## Data on shear modulus and bulk modulus for crystals of two elements

Listed below are 6 crystals of two elements with their shear modulus and bulk modulus, all calculated with PET-MAD-S 1.6 in UPET.

```
crystal           shear modulus (GPa)  bulk modulus (GPa)
PbTe (rock salt)                   20                  38
Ge7C (P3m1)                        47                  77
Nb7Mo (I4/mmm)                     20                 115
GeC (rock salt)                   139                 148
NbW3 (P4/mmm)                     103                 201
ZrN (NiAs type)                   166                 242
```

As a rule, though not always, the entries with a higher shear modulus also show a higher bulk modulus. Consider Ge7C and Nb7Mo. Although the shear modulus of Ge7C is higher (47 GPa against 20 GPa), its bulk modulus is lower: 77 GPa against 115 GPa.